# Change in volume per atom and distance to the site's neighbours of point defects in crystals that contain gallium

The following table gives the change in volume per atom and distance to the site's neighbours for 9 point defects in crystals that contain gallium. Every entry is the result of a SevenNet-l3i5+D3(BJ) calculation performed with SevenNet.

| crystal | crystal structure | defect | change in volume (%) | mean distance to neighbours (Å) |
|---|---|---|---|---|
| Ga3InAs2P2 | R3m | Se-doped, cell of 32 atoms | 1.6 | 2.63 |
| GaInO3 | P6_3/mmc | 25% Ge | 1.2 | 1.94 |
| Ga2AsP | R3m | Pb-doped, cell of 28 atoms | 2.8 | 2.67 |
| GaSe | P-6m2 | 25% Ge | -1.2 | 2.52 |
| GaInCu2O4 | Pnnm | 6.25% Cl | 2.4 | 2.46 |
| GaIn3N4 | Pm | 25% Si | 14.3 | 2.48 |
| Ga3InP4 | P-43m | 25% Si | 2.4 | 2.46 |
| GaAlN2 | P3m1 | 25% Zn | 2.5 | 2.02 |
| GaIn3Se2S2 | P3m1 | Sn-doped, cell of 32 atoms | 0.0 | 2.65 |

No crystal in the table exceeds GaIn3N4 with 25% Si in change in volume per atom (14.3 %), and none falls below GaSe with 25% Ge (-1.2 %). The distance to the site's neighbours gives little indication of the change in volume per atom here. The two do not appear to be related in any clear way.